The table lists work function and density of states near the Fermi level for 11 films that contain sulfur, all calculated with PBEsol in GPAW. The structures used here came from an earlier relaxation with PBE.

| crystal | crystal structure | film | work function (eV) | DOS within 0.2 eV of the Fermi level (states/eV per atom) |
|---|---|---|---|---|
| Ir2SO3(100) | – | 9 Å, S at the surface | 5.393 | 0.5 |
| Ti2FeS4(001) | C2/m | 10.5 Å | 4.692 | 0.8 |
| TiS(11-20) | WC type | 11.4 Å | 3.734 | 0.7 |
| CuAgS2(010) | P2_1/c | 7.2 Å | 5.266 | 0.6 |
| ZrS(110) | – | 8 Å, S at the surface | 3.163 | 0.5 |
| Zr3Te2S(110) | – | 8 Å, Te at the surface | 4.002 | 0.9 |
| TeS3(111) | Im-3m | 6.4 Å | 5.313 | 0.8 |
| Zr3P2S(110) | – | 8 Å, P at the surface | 3.858 | 0.6 |
| Zr3SO2(110) | – | 8 Å, O at the surface | 2.737 | 0.9 |
| YFeAsS(100) | P4/nmm | 8.9 Å | 4.649 | 0.5 |
| KNiS2(001) | C2/c | 10.2 Å | 4.838 | 0.8 |

In work function, the table spanned 2.737 eV (Zr3SO2(110)) to 5.393 eV (Ir2SO3(100)). Sorting by work function gave no clear order in density of states near the Fermi level. The work function was almost equal for CuAgS2(010) and TeS3(111), at 5.266 eV and 5.313 eV, while the density of states near the Fermi level differed clearly, at 0.6 states/eV per atom and 0.8 states/eV per atom.